For 12 crystals that contain oxygen, the density, elastic constant C13 and Poisson's ratio were calculated with SevenNet-l3i5 in SevenNet 0.13.0. The values are collected in the following table.

| crystal | structure | density (g/cm³) | C13 (GPa) | Poisson's ratio |
|---|---|---|---|---|
| Mg4TiSiO8 | P3m1 | 3.187 | 63.2 | 0.30 |
| TiFe2BiO6 | R3 | 6.326 | 89.5 | 0.39 |
| Ba2GePbO6 | P4/mmm | 7.361 | 56.2 | 0.23 |
| KBe2BH2O3 | R32 | 1.770 | 20.0 | 0.24 |
| AlFeBi2O6 | R3 | 8.176 | 37.9 | 0.27 |
| HfO2 | P4_2/nmc | 10.354 | 53.4 | 0.37 |
| PbSb2O6 | R3 | 6.617 | 19.8 | 0.29 |
| RbLaHf2O6 | P4/mmm | 7.922 | 95.9 | 0.27 |
| ScAgO2 | R-3m | 5.397 | 81.6 | 0.38 |
| Ga3InO6 | R3 | 6.450 | 106.9 | 0.32 |
| SrMnWO6 | P312 | 5.610 | 51.5 | 0.31 |
| Ce2TiO6 | P-3m1 | 6.404 | 144.8 | 0.33 |

The density ranges from 1.770 g/cm³ for KBe2BH2O3 to 10.354 g/cm³ for HfO2. Here the density varies without clear regard to the Poisson's ratio.